Table of minimum direct gap and effective electron mass for crystals that contain sulfur

For 13 crystals that contain sulfur I ran PBEsol calculations in VASP to get the minimum direct gap and effective electron mass. The values are in the table.

\begin{tabular}{lrrr}
\hline
crystal & structure & minimum direct gap (eV) & electron mass (mₑ) \\
\hline
Li4TiS4 & I-42m & 2.8 & 1.02 \\
Rb4GeS4 & P-43m & 2.2 & 0.41 \\
LaScB2S6 & R-3 & 2.0 & 0.97 \\
LiNbS2 & P6\_3/mmc & 1.6 & 0.52 \\
Sc2PbS4 & Pnma & 1.6 & 0.65 \\
MgAlInTe2S2 & C2 & 1.5 & 0.24 \\
BaHfS3 & I4/mcm & 1.2 & 0.32 \\
MgPb2Se2S & Immm & 1.0 & 0.20 \\
Zr3HfS8 & P-4m2 & 0.7 & 0.24 \\
Sn2SeS3 & Ima2 & 0.7 & 0.36 \\
Ta2S5 & Pbam & 0.6 & 0.40 \\
ZnCd5Se4S2 & P3m1 & 0.6 & 0.07 \\
Ge3Te2S & Cm & 0.4 & 0.18 \\
\hline
\end{tabular}

As a rough rule, a larger minimum direct gap comes with a larger effective electron mass in these crystals. MgAlInTe2S2 and Ta2S5 do not fit the trend: minimum direct gap 1.5 eV against 0.6 eV, yet effective electron mass 0.24 mₑ against 0.40 mₑ, so the effective electron mass of MgAlInTe2S2 is smaller. Averaged over the 3 crystals that contain selenium, the effective electron mass is 0.21 mₑ. For the rest it is 0.49 mₑ.